# Log entry: mean nearest-neighbour distance and density of crystals of three elements

For 12 crystals of three elements I ran PET-OMAD-S calculations in UPET to get the mean nearest-neighbour distance and density. The values are in the table. Mean atomic masses follow from the formulas alone.

| crystal | mean nearest-neighbour distance (Å) | mean atomic mass (u) | density (g/cm³) |
|---|---|---|---|
| LiVO2 (R-3m) | 2.005 | 22.47 | 4.56 |
| MoSiN2 (R-3m) | 1.997 | 38.01 | 7.19 |
| Nb5C2N3 (Immm) | 2.177 | 53.06 | 8.19 |
| AgGaS2 (P-4m2) | 2.349 | 60.43 | 4.80 |
| Nb3Mo3C4 (P4mm) | 2.114 | 61.46 | 8.52 |
| AlHgO2 (R-3m) | 2.136 | 64.89 | 9.42 |
| Al3In2As5 (R3m) | 2.489 | 68.52 | 4.56 |
| Cd3SeS2 (P-3m1) | 2.728 | 80.05 | 6.46 |
| HfTa2C3 (P-3m1) | 2.235 | 96.07 | 14.10 |
| Cu3PtSn4 (P2/m) | 2.608 | 107.57 | 9.51 |
| BiSeI (Pnma) | 2.902 | 138.28 | 7.18 |
| SrCdHg2 (Heusler) | 3.188 | 150.30 | 10.01 |

SrCdHg2 has the largest mean nearest-neighbour distance in the table (3.188 Å), and MoSiN2 has the smallest mean nearest-neighbour distance (1.997 Å). The mean nearest-neighbour distance and the mean atomic mass tend to rise together in this table, although a few rows break the pattern. I note Nb5C2N3 as an exception. Against Nb3Mo3C4, it has the larger mean nearest-neighbour distance (2.177 Å against 2.114 Å), while its mean atomic mass is lower (53.06 u against 61.46 u). AgGaS2 and AlHgO2 also go against the trend. AgGaS2 has the larger mean nearest-neighbour distance of the two (2.349 Å against 2.136 Å), but its mean atomic mass is lower than that of AlHgO2 (60.43 u against 64.89 u).